Films with (100) faces and their density of states near the Fermi level and work function

The table below lists density of states near the Fermi level and work function for 18 films with (100) faces. All values are calculated, using PBE in VASP 6.6.1. The structures were relaxed with PBEsol before these calculations.

```
crystal          crystal structure                     film  DOS within 0.2 eV of the Fermi level (states/eV per atom)  work function (eV)
Zr2Si(100)                  I4/mcm                   13.1 Å                                                      0.730                2.83
VGa2ReSi2(100)                   –   8 Å, Ga at the surface                                                      0.761                3.57
Ti2SiGe(100)                  C2/m                    6.5 Å                                                      0.686                3.63
CaGeBP(100)                      –   8 Å, Ge at the surface                                                      0.272                3.66
ZrTiSiGe(100)               P2_1/m                    9.7 Å                                                      0.855                3.95
TiGeSb(100)                      –   7 Å, Sb at the surface                                                      0.747                4.16
Al6Cu(100)                    C2/m                   16.8 Å                                                      0.411                4.18
W3Si5Ge(100)                  Fmm2                    6.8 Å                                                      0.710                4.33
Fe2Co5(100)                   C2/m                    8.1 Å                                                      0.890                4.44
CoGe(100)                     C2/m                   11.4 Å                                                      0.716                4.46
NbPd3(100)                  I4/mmm                    5.8 Å                                                      0.946                4.55
CoCu4(100)                    C2/m                   14.6 Å                                                      0.743                4.66
Ti2IrRuSi4(100)                  –   8 Å, Ru at the surface                                                      0.594                4.68
PdPtSi2(100)                Pmn2_1                    7.1 Å                                                      0.384                4.80
CoW2Mo2(100)                     –  13 Å, Co at the surface                                                      0.846                4.83
FeCoB2(100)                 Pmn2_1                    9.0 Å                                                      0.585                5.04
CoNiCu(100)                   C2/m                    6.1 Å                                                      1.395                5.15
ScCu2PS2(100)               I4/mmm                    7.3 Å                                                      0.747                5.79
```

The work function ranges from 2.83 eV for Zr2Si(100) to 5.79 eV for ScCu2PS2(100). Density of states near the Fermi level and work function don't seem related here. Neither one tells you much about the other. For ScCu2PS2(100) the density of states near the Fermi level is 0.747 states/eV per atom, for VGa2ReSi2(100) it is 0.761 states/eV per atom, so nearly the same. The work function is 5.79 eV for ScCu2PS2(100) but 3.57 eV for VGa2ReSi2(100). The mean work function is 4.95 eV for the 4 crystals that contain copper. For all others it is 4.21 eV.